Here we look at 9 point defects in crystals that contain titanium. For each of them the table gives the outward shift of the neighbours and density of states near the Fermi level, calculated with PBEsol in VASP 6.6.1.

| crystal | crystal structure | defect | mean outward shift of neighbours (Å) | DOS within 0.4 eV of the Fermi level (states/eV per atom) |
|---|---|---|---|---|
| HfTiN2 | P-6m2 | Hf vacancy, cell of 35 atoms | 0.07 | 0.291 |
| Ti2CN | R-3m | Ti vacancy (next to 6 N), cell of 31 atoms | 0.07 | 0.225 |
| ZrHfTiN3 | P3m1 | Zr-on-Ti antisite, cell of 24 atoms | 0.05 | 0.331 |
| TiAl4Cu | Cmmm | Al-on-Cu antisite, cell of 24 atoms | 0.04 | 0.520 |
| TiNiSi4 | R-3m | Si-on-Ti antisite, cell of 24 atoms | −0.01 | 0.357 |
| ZrTi3Si3Ge | Pm | Si vacancy (site 2 of 3), cell of 31 atoms | −0.02 | 0.530 |
| TiTaSi4 | Amm2 | Ti-on-Ta antisite, cell of 30 atoms | −0.03 | 0.381 |
| ZrTi2 | P6/mmm | Ti-on-Zr antisite, cell of 36 atoms | −0.04 | 1.153 |
| HfTiSi2 | Pmn2_1 | Hf vacancy, cell of 31 atoms | −0.09 | 0.440 |

The density of states near the Fermi level of the Ti-on-Zr antisite in ZrTi2, 1.153 states/eV per atom, is the highest in the table, while that of the Ti vacancy in Ti2CN, 0.225 states/eV per atom, is the lowest. Crystals with a larger outward shift of the neighbours tend to have a lower density of states near the Fermi level.

The Al-on-Cu antisite in TiAl4Cu and the Ti-on-Ta antisite in TiTaSi4 are one example that goes against this tendency. The Al-on-Cu antisite in TiAl4Cu has the larger outward shift of the neighbours (0.04 Å against −0.03 Å), but its density of states near the Fermi level is higher: 0.520 states/eV per atom against 0.381 states/eV per atom. The 3 crystals that contain zirconium have a mean density of states near the Fermi level of 0.671 states/eV per atom, while the others average 0.369 states/eV per atom.